Calculated values of the net spin moment per atom, density and mean nearest-neighbour distance are reported for 8 crystals of four elements. SIESTA 5.4.2 was used throughout, with AM05 as the method. The mean atomic mass is included for reference and is derived from the chemical formula rather than from the calculations.

```
crystal,structure,net moment per atom (μB),density (g/cm³),mean nearest-neighbour distance (Å),mean atomic mass (u)
Sr2CrFeSe6,Fm-3m,0.6,5.42,2.630,75.7
FeRuBi2O6,R3,0.4,9.15,2.080,67.1
Ba2TaFeO6,Fm-3m,0.5,7.59,2.175,60.7
Sr2TaRuO6,P4/mmm,0.1,7.29,2.114,55.3
BaSrRu2O6,Imm2,0.3,7.00,2.107,52.3
CaMnSeS,R3m,1.2,4.12,2.683,51.5
CaCoNiP2,I-4m2,0.1,5.33,2.383,43.9
Sr2ZrMnO6,P4/mmm,0.3,5.46,2.096,41.7
```

The mean nearest-neighbour distance ranges from 2.080 Å for FeRuBi2O6 to 2.683 Å for CaMnSeS. A larger mean nearest-neighbour distance is generally accompanied by a lower density, although the trend is not strict. This tendency does not hold for Ba2TaFeO6 and Sr2ZrMnO6. Although Ba2TaFeO6 has the larger mean nearest-neighbour distance of the two (2.175 Å against 2.096 Å), its density, 7.59 g/cm³, is higher than that of Sr2ZrMnO6, 5.46 g/cm³. A similar mean nearest-neighbour distance does not imply a similar density, as shown by FeRuBi2O6 (2.080 Å, 9.15 g/cm³) and Sr2ZrMnO6 (2.096 Å, 5.46 g/cm³).

These calculations do not reveal whether each of the crystals can be produced. Several of them have so far been described only on paper.